Calculated density and transverse speed of sound of crystals of space group P-4m2 that contain magnesium

In the table that follows, 13 crystals of space group P-4m2 that contain magnesium are listed together with their density and transverse speed of sound, as calculated with PET-OMat-S in UPET.

```
crystal      density (g/cm³)  transverse speed of sound (km/s)
MgSnN2                  4.96                               3.6
Mg2Co3Ni3C2             6.50                               3.5
Mg3Zn3Se4S2             3.74                               2.4
Mg2Cu2SnSb              5.73                               2.4
MgCdS2                  3.39                               2.3
LaPr3Mg8                3.78                               2.0
MgHgS2                  4.82                               1.9
MgCuS2                  3.09                               1.9
MgMnSe2                 3.75                               1.9
Ba2Mg4Pb3Sb             5.97                               1.7
MgHgSe2                 5.51                               1.7
MgMnTe2                 4.18                               1.6
Ba2Mg4PbSb3             5.06                               1.5
```

For these crystals, knowledge of the density gives no clear indication of the transverse speed of sound.